Crystals that contain carbon: density and mean nearest-neighbour distance

We calculated the density and mean nearest-neighbour distance of 12 crystals that contain carbon with PBE. The calculations were run in GPAW. The results are in the table. We did not calculate the mean atomic mass. It comes directly from the formula of each crystal.

\begin{tabular}{lrrrr}
\hline
crystal & structure & density (g/cm³) & mean atomic mass (u) & mean nearest-neighbour distance (Å) \\
\hline
LiC & Immm & 1.33 & 9.48 & 1.73 \\
SiC & Iba2 & 3.28 & 20.05 & 1.75 \\
Fe4C & P-43m & 6.83 & 47.08 & 1.80 \\
SnC & Cm & 5.86 & 65.36 & 1.97 \\
V7WCN5 & Amm2 & 7.39 & 44.46 & 2.02 \\
MoC & zinc blende & 7.00 & 53.98 & 2.03 \\
Ta4C5 & I4/m & 11.93 & 87.09 & 2.17 \\
Ti2NbMoC4 & P2/m & 6.60 & 41.58 & 2.18 \\
Ta2NbC3 & P-3m1 & 12.11 & 81.81 & 2.23 \\
CaSc2CO2 & I4/mmm & 3.17 & 29.00 & 2.24 \\
LuZnTlC2 & P-4m2 & 8.47 & 93.75 & 2.36 \\
Ge2SnPb3C2 & P3m1 & 7.98 & 113.70 & 2.52 \\
\hline
\end{tabular}

The density and the mean atomic mass tend to rise together. A crystal with a higher density usually has a higher mean atomic mass too. The trend does not hold for V7WCN5 and SnC. V7WCN5 has a density of 7.39 g/cm³ and SnC one of 5.86 g/cm³. Still, the mean atomic mass of V7WCN5 is lower: 44.46 u against 65.36 u.

Density is mass per volume. SnC has heavier atoms, but its volume per atom is 18.537 Å³, while that of V7WCN5 is 9.994 Å³. This is why SnC is less dense. Ta2NbC3 and Ge2SnPb3C2 are also an exception. Ta2NbC3 has the higher density (12.11 g/cm³ against 7.98 g/cm³), but its mean atomic mass is lower (81.81 u against 113.70 u). Heavier atoms do not make Ge2SnPb3C2 denser than Ta2NbC3. Its atoms take up more room, with 23.648 Å³ per atom against 11.219 Å³. So its density is lower. The density is highest for Ta2NbC3, at 12.11 g/cm³. It is lowest for LiC, at 1.33 g/cm³.